Each row gives the calculated maximum atomic spin moment and gap between filled and empty levels of one of 9 point defects in crystals that contain bromine (PBE+D3(BJ), GPAW).

```
crystal     crystal structure                                                                                         defect  max. spin moment of an atom (μB)  gap between filled and empty levels (eV)
NiBr2                    R-3m                                                                                       8.33% In                             1.387                                     0.000
TiBr4                    C2/c                                                                                        4.17% S                             0.362                                     0.498
BiSBr                    Pnma                                                                                         25% Te                             0.321                                     0.000
BeBr2                    Ibam                                                              Br interstitial, cell of 31 atoms                             0.303                                     0.616
MoTe4Br                   P-1                                                                     Cl-doped, cell of 24 atoms                             0.267                                     0.177
AuBr                 P4_2/ncm                                                                     Zn-doped, cell of 32 atoms                             0.203                                     0.000
MgBr2               CdI2 type                         Mg vacancy, −0.5% biaxial strain in the (0001) plane, cell of 26 atoms                             0.190                                     0.000
Al2Se2BrCl               Pmm2  Al vacancy (next to 2 Cl and 4 Se), −1.2% biaxial strain in the (001) plane, cell of 23 atoms                             0.181                                     0.075
SbSBr                    Pnma                                                                   Sb vacancy, cell of 23 atoms                             0.140                                     0.159
```

No clear link between gap between filled and empty levels and maximum atomic spin moment appears in these values.